# Computed lattice parameters a, crystals with the fluorite structure

The table lists lattice parameters a for 9 crystals with the fluorite structure, calculated with PBEsol in VASP 6.6.1. The mean atomic mass is not a calculated result. It follows from the formula.

```json
[
  {"crystal": "GeSn2", "a (Å)": 6.86, "mean atomic mass (u)": 103.35},
  {"crystal": "SiGe2", "a (Å)": 6.13, "mean atomic mass (u)": 57.78},
  {"crystal": "PbF2", "a (Å)": 5.89, "mean atomic mass (u)": 81.73},
  {"crystal": "NiSi2", "a (Å)": 5.39, "mean atomic mass (u)": 38.29},
  {"crystal": "ScB2", "a (Å)": 5.34, "mean atomic mass (u)": 22.19},
  {"crystal": "CdO2", "a (Å)": 5.25, "mean atomic mass (u)": 48.14},
  {"crystal": "ZrO2", "a (Å)": 5.07, "mean atomic mass (u)": 41.07},
  {"crystal": "RhO2", "a (Å)": 4.85, "mean atomic mass (u)": 44.97},
  {"crystal": "LiO2", "a (Å)": 4.55, "mean atomic mass (u)": 12.98}
]
```

The lattice parameter a ranges from 4.55 Å for LiO2 to 6.86 Å for GeSn2. Where the mean atomic mass is higher, the lattice parameter a is larger in most cases. RhO2 and ScB2 run against this: RhO2 has the higher mean atomic mass (44.97 u against 22.19 u), yet its lattice parameter a is smaller, 4.85 Å against 5.34 Å. Averaged over the 4 crystals that contain oxygen, the lattice parameter a is 4.93 Å, against 5.92 Å for the remaining ones.